Below are 9 crystals that contain sulfur with their band gaps, as calculated in the unnamed code with PBEsol. The mean atomic mass in the table comes straight from the formula, not from the calculations.

```
crystal  structure  mean atomic mass (u)  band gap (eV)
RuS3        P2_1/m                    49            0.0
TiS      CsCl type                    40            0.0
MoS2          R-3m                    53            0.0
Zr3S        P6_322                    76            0.0
ZrS3        P2_1/m                    47            0.9
SnS            P-1                    75            1.2
BaS        WC type                    85            1.8
ZnS            R3m                    49            2.1
BeS         P6_422                    21            2.5
```

Sorting by mean atomic mass does not bring the band gap into any recognisable order.